## Distance to the site's neighbours and maximum gap near the Fermi level calculated for point defects in crystals that contain aluminium

The following table reports calculated distance to the site's neighbours and maximum gap near the Fermi level for 11 point defects in crystals that contain aluminium, obtained with PBE in VASP.

| crystal | crystal structure | defect | mean distance to neighbours (Å) | max. gap near the Fermi level (eV) |
|---|---|---|---|---|
| AlGaO3 | C2/m | 16.7% Zn | 1.939 | 2.854 |
| TaNbAl2O8 | Cm | N-doped, cell of 36 atoms | 1.906 | 2.568 |
| Sc2AlInN4 | P2/m | Pb-doped, cell of 32 atoms | 2.344 | 1.308 |
| Al2GaInN4 | Pm | Sn-doped, cell of 32 atoms | 2.133 | 1.252 |
| Al2AsP | P-4m2 | 25% Ge | 2.488 | 1.119 |
| AlCuS2 | I-42d | I-doped, cell of 32 atoms | 2.996 | 1.003 |
| Al6GaAs7 | R3m | Zn-doped, cell of 42 atoms | 2.480 | 0.916 |
| AlCuO2 | P6_3/mmc | Ge-doped, cell of 32 atoms | 1.979 | 0.900 |
| AlGaIn2P4 | R3m | Hg-doped, cell of 32 atoms | 2.562 | 0.608 |
| Al2SbAs | R3m | Te-doped, cell of 28 atoms | 2.738 | 0.519 |
| AlGa2As3 | Imm2 | Sn-doped, cell of 30 atoms | 2.680 | 0.447 |

- The distance to the site's neighbours ranges from 1.906 Å for N-doped TaNbAl2O8 to 2.996 Å for I-doped AlCuS2.
- For the majority of entries, a crystal whose distance to the site's neighbours is larger than that of another has a smaller maximum gap near the Fermi level.
- Comparing Al2AsP with 25% Ge and Ge-doped AlCuO2 shows a deviation from this behaviour, since Al2AsP with 25% Ge combines a larger distance to the site's neighbours (2.488 Å against 1.979 Å) with a maximum gap near the Fermi level that is larger (1.119 eV against 0.900 eV).
- For the 3 crystals that contain oxygen, we obtain a mean distance to the site's neighbours of 1.941 Å, while the rest average 2.553 Å.